A comparison of density and mean nearest-neighbour distance across crystals that contain gallium

The table below lists the density and mean nearest-neighbour distance of 8 crystals that contain gallium, as calculated with r2SCAN+rVV10 in VASP. Unlike the other quantities, the mean atomic mass is not calculated but derived from the chemical formula.

| crystal | structure | density (g/cm³) | mean atomic mass (u) | mean nearest-neighbour distance (Å) |
|---|---|---|---|---|
| Ga4GeTe7 | P-3m1 | 6.318 | 104 | 2.775 |
| GaIn4As5 | R3m | 5.541 | 90 | 2.576 |
| Li2GaRh | F-43m | 5.970 | 47 | 2.564 |
| GaTe | P-6m2 | 5.412 | 99 | 2.549 |
| Al2GaAs2P | P3m1 | 3.855 | 51 | 2.404 |
| Ga3InAsP3 | P3m1 | 4.638 | 61 | 2.394 |
| Al2Ga2B3As7 | I-4m2 | 4.790 | 54 | 2.250 |
| Al2GaP2N | P3m1 | 3.286 | 33 | 2.150 |

As a rule, though with some exceptions, the crystals with a higher density are also those with a larger mean nearest-neighbour distance. One departure concerns Al2Ga2B3As7 and Al2GaAs2P. With a density of 4.790 g/cm³, Al2Ga2B3As7 exceeds Al2GaAs2P (3.855 g/cm³), while its mean nearest-neighbour distance, at 2.250 Å, is smaller than that of Al2GaAs2P, at 2.404 Å.